Results for crystals with the cubic Laves structure: lattice parameter a and phonon-limited resistivity at 300 K

Listed below are 15 crystals with the cubic Laves structure together with their lattice parameter a and phonon-limited resistivity at 300 K. Each value comes from a calculation with PBEsol in the unnamed code.

| crystal | a (Å) | resistivity from phonons at 300 K (μΩ cm) |
|---|---|---|
| LaAl2 | 8.0609 | 51 |
| YAl2 | 7.8072 | 36 |
| NaAu2 | 7.8014 | 9 |
| SrPd2 | 7.7764 | 24 |
| CaPd2 | 7.6072 | 19 |
| TaNb2 | 7.5733 | 25 |
| HfW2 | 7.5418 | 11 |
| ScAl2 | 7.5265 | 19 |
| YRh2 | 7.4436 | 25 |
| LaNi2 | 7.2334 | 31 |
| TaV2 | 7.0504 | 87 |
| NbZn2 | 7.0248 | 21 |
| MgCu2 | 6.9363 | 5 |
| Cu2Ag | 6.8269 | 4 |
| TaBe2 | 6.4726 | 39 |

Knowing the lattice parameter a of a crystal in this table says little about its phonon-limited resistivity at 300 K.